Computed maximum shift of a host atom, defect formation energy and outward shift of the neighbours for silicon vacancies in crystals that contain carbon

For 17 silicon vacancies in crystals that contain carbon, the maximum shift of a host atom, defect formation energy and outward shift of the neighbours given below were calculated at the PET-OMat-S level using UPET.

```
crystal     crystal structure                                       defect  max. shift of a host atom (Å)  defect formation energy (eV)  mean outward shift of neighbours (Å)
Si8GeC3                    Cm   Si vacancy (site 4 of 8), cell of 35 atoms                           1.92                          0.11                                   0.0
TaSi3C4                  P3m1   Si vacancy (site 2 of 3), cell of 31 atoms                           0.25                          5.36                                   0.2
Si5GeSnC5                P3m1   Si vacancy (site 3 of 5), cell of 35 atoms                           0.40                          5.06                                   0.4
Si7C                    P-43m  Si vacancy (next to 4 Si), cell of 31 atoms                           0.46                          2.04                                  -0.3
Si6Ge3C                    Cm   Si vacancy (site 5 of 6), cell of 29 atoms                           0.54                          2.37                                  -0.3
Si3GeSnC3                P3m1   Si vacancy (next to 4 C), cell of 31 atoms                           0.28                          4.36                                   0.2
Si13C3                     Pm  Si vacancy (site 4 of 13), cell of 31 atoms                           0.45                          1.45                                  -0.4
Si5Ge2C3                 Imm2   Si vacancy (site 2 of 3), cell of 29 atoms                           1.97                          0.36                                   0.1
Si4GeSn2C5               P3m1   Si vacancy (site 1 of 4), cell of 35 atoms                           0.39                         -0.76                                   0.1
Si8Ge7C                    C2   Si vacancy (site 4 of 4), cell of 31 atoms                           0.55                          2.21                                   0.4
Si4SnC5                  P3m1   Si vacancy (site 2 of 4), cell of 39 atoms                           0.23                          6.72                                   0.2
Nb2Si3C5                 Imm2   Si vacancy (site 2 of 2), cell of 29 atoms                           0.39                          2.20                                   0.3
Si5GeC4                    Cm   Si vacancy (site 5 of 5), cell of 29 atoms                           1.90                          0.40                                   0.0
Si5C                    P-6m2   Si vacancy (site 1 of 5), cell of 35 atoms                           0.73                          1.88                                   0.4
Si5SnC6                  P3m1   Si vacancy (site 2 of 5), cell of 47 atoms                           0.25                          6.60                                   0.2
HfSiC2                    R3m                 Si vacancy, cell of 27 atoms                           0.54                          5.76                                   0.5
TiSi5C6                  P3m1   Si vacancy (site 2 of 5), cell of 47 atoms                           0.25                          6.65                                   0.2
```

Among the crystals listed, the Si vacancy in Si4SnC5 has the highest defect formation energy (6.72 eV) and the Si vacancy in Si4GeSn2C5 the lowest (-0.76 eV). As a rule, though not without exception, the crystals with a larger maximum shift of a host atom show a lower defect formation energy. The tendency does not hold for the Si vacancy in Si8Ge7C compared with the Si vacancy in Si4GeSn2C5. Although the maximum shift of a host atom of the Si vacancy in Si8Ge7C is larger, 0.55 Å as opposed to 0.39 Å, its defect formation energy of 2.21 eV is higher than the -0.76 eV of the Si vacancy in Si4GeSn2C5. The defects considered are neutral. Their energies are given for exchange of atoms with the pure elements.